Calculated lattice parameter a and band gap of crystals of space group R3c

The following values of the lattice parameter a and band gap refer to 10 crystals of space group R3c and were obtained from vdW-DF-C09 calculations performed with SIESTA.

| crystal | a (Å) | band gap (eV) |
|---|---|---|
| SrHgCl3 | 7.2137 | 0.00 |
| BiFeO3 | 5.5691 | 0.69 |
| TaAgO3 | 5.5122 | 1.78 |
| AlBiO3 | 5.3849 | 2.46 |
| NaNbO3 | 5.5003 | 2.53 |
| ScBiO3 | 5.7342 | 2.85 |
| LiNbO3 | 5.1539 | 3.35 |
| ScGaO3 | 5.2032 | 3.66 |
| ScAlO3 | 5.0884 | 4.73 |
| LuAlO3 | 5.2419 | 5.11 |

The largest band gap in the table belongs to LuAlO3 (5.11 eV), the smallest to SrHgCl3 (0.00 eV). Taken as a whole, the data suggest that a larger band gap is usually accompanied by a smaller lattice parameter a. ScBiO3 and TaAgO3 illustrate that the relation is not strict: ScBiO3 has the larger band gap of the two (2.85 eV against 1.78 eV), yet the larger lattice parameter a (5.7342 Å against 5.5122 Å). For the subset of 3 crystals that contain aluminium, the average band gap amounts to 4.10 eV, whereas the other crystals give an average of 2.12 eV.